The table lists the change in volume per atom, maximum atomic spin moment, density of states near the Fermi level and distance to the site's neighbours of 9 palladium-doped crystals, calculated with PBEsol in the unnamed code.

<table>
<tr><th>crystal</th><th>crystal structure</th><th>defect</th><th>change in volume (%)</th><th>max. spin moment of an atom (μB)</th><th>DOS within 0.4 eV of the Fermi level (states/eV per atom)</th><th>mean distance to neighbours (Å)</th></tr>
<tr><td>FePt3</td><td>P4/mmm</td><td>Pd-doped, cell of 32 atoms</td><td>-0.098</td><td>3.31</td><td>0.9</td><td>2.7235</td></tr>
<tr><td>MnNi3</td><td>Cu3Au type</td><td>Pd-doped, cell of 32 atoms</td><td>1.542</td><td>3.11</td><td>1.1</td><td>2.5353</td></tr>
<tr><td>LiCo2</td><td>P6_3/mmc</td><td>Pd-doped, cell of 36 atoms</td><td>1.449</td><td>1.64</td><td>1.0</td><td>2.4621</td></tr>
<tr><td>FeCo4Ni4</td><td>I4/mmm</td><td>Pd-doped, cell of 27 atoms</td><td>1.769</td><td>2.64</td><td>1.1</td><td>2.5089</td></tr>
<tr><td>MnFe3Ni2Pt2</td><td>Pmmm</td><td>Pd-doped, cell of 32 atoms</td><td>-0.100</td><td>3.00</td><td>1.1</td><td>2.5958</td></tr>
<tr><td>FeNi</td><td>P4/mmm</td><td>Pd-doped, cell of 32 atoms</td><td>1.482</td><td>2.63</td><td>0.8</td><td>2.5388</td></tr>
<tr><td>Al2Ni3</td><td>P4/mmm</td><td>Pd-doped, cell of 40 atoms</td><td>1.036</td><td>0.13</td><td>0.7</td><td>2.6508</td></tr>
<tr><td>InNi3</td><td>Cu3Au type</td><td>Pd-doped, cell of 32 atoms</td><td>1.199</td><td>0.28</td><td>1.1</td><td>2.6616</td></tr>
<tr><td>CoNiCu4</td><td>R-3m</td><td>Pd-doped, cell of 24 atoms</td><td>2.121</td><td>1.48</td><td>1.0</td><td>2.4669</td></tr>
</table>

At 2.7235 Å, the distance to the site's neighbours of Pd-doped FePt3 is the largest in the set, and at 2.4621 Å, that of Pd-doped LiCo2 is the smallest. In most pairs, the crystal with the larger change in volume per atom has the smaller distance to the site's neighbours. The tendency fails for Pd-doped MnNi3 and Pd-doped LiCo2. Although Pd-doped MnNi3 has the larger change in volume per atom, 1.542 % against 1.449 %, its distance to the site's neighbours of 2.5353 Å is larger than the 2.4621 Å of Pd-doped LiCo2. Averaged over the 3 crystals that contain cobalt, the distance to the site's neighbours is 2.4793 Å, against 2.6176 Å for the rest.